# Table of Young's modulus, minimum optical phonon frequency and transverse speed of sound for crystals of two elements

For this part of the report, 11 crystals of two elements were calculated with PBEsol in the unnamed code, and their Young's modulus, minimum optical phonon frequency and transverse speed of sound are given in the table.

```
crystal	structure	Young's modulus (GPa)	min. optical phonon at Γ (cm⁻¹)	transverse speed of sound (km/s)
Al2Co	antifluorite	138	280.66	3.5
Sc3O	P6_322	132	149.14	3.8
TaRh	P4/mmm	254	139.94	2.5
PdSn2	fluorite	63	130.16	1.6
Ta3Nb	Fm-3m	171	126.15	2.0
InPd5	P-62m	148	85.98	2.1
InAu2	I4/mmm	53	83.24	1.1
ThBi	NiAs type	69	80.41	1.5
Nb8Sn	I4/mmm	109	74.69	2.1
Pd2Pt7	P-31m	193	73.61	1.9
AuSn	NiAs type	64	53.40	1.4
```

The highest minimum optical phonon frequency in the table was found for Al2Co, at 280.66 cm⁻¹, while the lowest minimum optical phonon frequency was that of AuSn, at 53.40 cm⁻¹. Crystals with a higher transverse speed of sound tended to have a higher minimum optical phonon frequency as well. Nb8Sn and PdSn2 went against this. With 2.1 km/s, Nb8Sn had a higher transverse speed of sound than PdSn2, which had 1.6 km/s. Even so, the minimum optical phonon frequency of Nb8Sn, 74.69 cm⁻¹, was lower than that of PdSn2, 130.16 cm⁻¹.